Crystals of two elements and their longitudinal speed of sound, formation energy and Debye temperature

Using VASP 6.6.1 at the PW91 level, we obtain the longitudinal speed of sound, formation energy and Debye temperature for 9 crystals of two elements. The table below summarizes them.

| crystal | structure | longitudinal speed of sound (km/s) | formation energy (eV/atom) | elastic Debye temperature (K) |
|---|---|---|---|---|
| Nb3W | P4/mmm | 4.83 | -0.02 | 244.91 |
| SiGe | wurtzite | 6.20 | 0.05 | 440.77 |
| TiRu | CsCl type | 6.50 | -0.76 | 481.88 |
| SiGe | NiAs type | 4.84 | 0.37 | 302.82 |
| SiC | zinc blende | 12.08 | -0.28 | 1150.36 |
| SiC | NiAs type | 10.70 | 0.54 | 1016.56 |
| SiC | rock salt | 11.17 | 0.49 | 1120.81 |
| TaNb | CsCl type | 4.46 | 0.00 | 246.16 |
| AlCo | CsCl type | 7.26 | -0.63 | 611.63 |

On the whole, the Debye temperature grows with the longitudinal speed of sound, although the trend admits exceptions. Nb3W and TaNb depart from the trend. With a longitudinal speed of sound of 4.83 km/s, Nb3W exceeds TaNb (4.46 km/s), yet the Debye temperature of Nb3W, 244.91 K, is lower than that of TaNb, 246.16 K.